Computed mean nearest-neighbour distance and formation energy for crystals that contain tin

I've put the mean nearest-neighbour distance and formation energy of 7 crystals that contain tin into the table below. The figures come from PBEsol calculations run in the unnamed plane-wave code. Unlike the other values, the mean atomic mass does not depend on the calculations, only on the formula.

| crystal | mean atomic mass (u) | mean nearest-neighbour distance (Å) | formation energy (eV/atom) |
|---|---|---|---|
| HfVSn2O8 (Immm) | 50 | 1.99 | -2.30 |
| ZnSnO2 (P3m1) | 54 | 2.06 | -1.17 |
| ZnSn3O4 (P-1) | 61 | 2.08 | -1.26 |
| Ir3Sn2S2 (R-3m) | 125 | 2.45 | -0.31 |
| Y2Al3SiSn (Cm) | 58 | 2.73 | -0.51 |
| Ti3Sn (P6_3/mmc) | 66 | 2.88 | -0.36 |
| RbSnI3 (cubic perovskite) | 117 | 3.33 | -1.05 |

Of all the crystals here, Ir3Sn2S2 has the highest formation energy (-0.31 eV/atom) and HfVSn2O8 the lowest (-2.30 eV/atom). There is a general tendency for the formation energy to be higher where the mean atomic mass is higher. There are exceptions, such as ZnSn3O4 compared with ZnSnO2. The mean atomic mass is higher for ZnSn3O4, at 61 u rather than 54 u, and yet the formation energy is lower, at -1.26 eV/atom rather than -1.17 eV/atom. Averaged over the 3 crystals that contain oxygen, the formation energy is -1.58 eV/atom. For the others it is -0.56 eV/atom.